**Films with (11-20) faces: ionisation energy, surface energy, electron affinity and mean nearest-neighbour distance**

Below are 12 films with (11-20) faces with their ionisation energy, surface energy, electron affinity and mean nearest-neighbour distance. I computed every value in Quantum ESPRESSO at the PBEsol level.

| crystal | crystal structure | film | ionisation energy (eV) | surface energy (J/m²) | electron affinity (eV) | mean nearest-neighbour distance (Å) |
|---|---|---|---|---|---|---|
| GaInO3(11-20) | R3c | 7.9 Å | 6.9 | 1.28 | 5.49 | 1.9392 |
| ZnGeN2(11-20) | R3m | 8.0 Å | 5.5 | 1.32 | 5.14 | 1.8464 |
| In2PN(11-20) | P3m1 | 5.7 Å | 5.2 | 0.65 | 4.63 | 2.2132 |
| VGe2Sb(11-20) | R3m | 3.6 Å | 4.8 | 0.84 | 4.49 | 2.4093 |
| Hg5Te3Se2(11-20) | R3m | 6.8 Å | 5.0 | 0.19 | 4.38 | 2.6830 |
| Mg2SeS(11-20) | R-3m | 5.6 Å | 4.6 | 1.02 | 4.22 | 2.5779 |
| LiScTe2(11-20) | R3m | 4.6 Å | 5.6 | 0.11 | 3.96 | 2.7524 |
| Ga3In2P5(11-20) | R3m | 4.0 Å | 5.5 | 0.60 | 3.78 | 2.3489 |
| CaIn2P2(11-20) | P6_3/mmc | 4.0 Å | 4.1 | 0.71 | 3.49 | 2.5431 |
| SrAl2InSb(11-20) | P3m1 | 4.5 Å | 4.0 | 0.55 | 3.47 | 2.8206 |
| SrMg2Bi2(11-20) | P-3m1 | 9.6 Å | 4.1 | 0.58 | 3.40 | 2.9810 |
| Mg4InSb(11-20) | R-3m | 4.8 Å | 3.7 | 0.57 | 3.35 | 2.8168 |

Crystals with a larger electron affinity mostly have a smaller mean nearest-neighbour distance. Hg5Te3Se2(11-20) has a larger electron affinity than Ga3In2P5(11-20) (4.38 eV against 3.78 eV), yet its mean nearest-neighbour distance is larger (2.6830 Å against 2.3489 Å). I see the same kind of exception for LiScTe2(11-20) and CaIn2P2(11-20). With 3.96 eV, LiScTe2(11-20) has a larger electron affinity than CaIn2P2(11-20) with 3.49 eV, but its mean nearest-neighbour distance of 2.7524 Å is larger than the 2.5431 Å of CaIn2P2(11-20). Averaged over the 3 crystals that contain magnesium, the electron affinity is 3.66 eV. For the rest it is 4.31 eV.